# Table of Poisson's ratio, Debye temperature and longitudinal speed of sound for crystals of space group Imma

For 8 crystals of space group Imma I computed Poisson's ratio, Debye temperature and longitudinal speed of sound at the MACE-MPA-0 level in MACE. The table gives the values. The mean atomic mass is not a result of the calculations. It follows directly from the formula.

```
crystal   Poisson's ratio  mean atomic mass (u)  elastic Debye temperature (K)  longitudinal speed of sound (km/s)
MgZnSiO4             0.28                 25.97                            693                               8.104
Mg2ZrO4              0.29                 29.12                            602                               7.654
TiVMn                0.34                 51.25                            454                               6.626
HfInCuO4             0.30                 60.12                            386                               5.086
ZrTaAl4              0.27                 63.35                            437                               6.074
ZrVMn                0.37                 65.70                            349                               5.765
FeNi2Pt              0.30                 92.08                            414                               5.390
HfVMn                0.34                 94.79                            340                               5.172
```

The largest value of Poisson's ratio in this set, 0.37, is that of ZrVMn. The smallest, 0.27, is that of ZrTaAl4. As a rule, the Debye temperature is lower where the Poisson's ratio is higher, though not in every case. Mg2ZrO4 and ZrTaAl4 are an exception. Mg2ZrO4 has the higher Poisson's ratio (0.29 against 0.27). Yet its Debye temperature is higher, at 602 K against 437 K. I record a further deviation for TiVMn relative to HfInCuO4: the Poisson's ratio of TiVMn (0.34) is higher than that of HfInCuO4 (0.30), whereas the Debye temperature of TiVMn (454 K) is higher than that of HfInCuO4 (386 K). For the series TiVMn 0.34, ZrVMn 0.37, HfVMn 0.34, in which one element moves down its group, I find that the Poisson's ratio goes up at some steps and down at others.